**Calculated lattice parameter a, longitudinal speed of sound, Young's modulus and elastic constant C12 for crystals of space group P-4m2**

Listed here are 13 crystals of space group P-4m2 together with their lattice parameter a, longitudinal speed of sound, Young's modulus and elastic constant C12. The values come from LDA calculations run in GPAW.

```
crystal   a (Å)  longitudinal speed of sound (km/s)  Young's modulus (GPa)  C12 (GPa)
TiSiC2   3.1571                                 8.7                  159.6         73
NbSiC2   3.1730                                 7.4                  138.1         91
SiGe3    3.9390                                 5.7                  133.9         26
GaAlP2   3.8462                                 6.9                  126.4         38
GaAlAs2  3.9866                                 5.4                  107.7         31
GaInP2   3.9681                                 5.5                  107.4         36
Si5Sn3   4.1010                                 5.5                  107.2         31
GaInAs2  4.1120                                 4.5                   86.8         32
SiGe2Pb  4.1161                                 4.1                   82.9         30
CdZnS2   3.8760                                 4.8                   70.7         43
GaInSb2  4.4032                                 3.8                   65.0         27
ZnCdSe2  4.0655                                 4.1                   60.8         36
MgHgSe2  4.2574                                 3.5                   40.8         36
```

The highest elastic constant C12 in the table belongs to NbSiC2, at 91 GPa, and the lowest to SiGe3, at 26 GPa. Crystals with a higher elastic constant C12 tend to have a smaller lattice parameter a. The trend does not hold for MgHgSe2 and SiGe3. Although MgHgSe2 has a higher elastic constant C12 (36 GPa versus 26 GPa), its lattice parameter a is larger, at 4.2574 Å compared with 3.9390 Å. Along the group series GaInP2 36 GPa, GaInAs2 32 GPa, GaInSb2 27 GPa, the elastic constant C12 decreases without a break.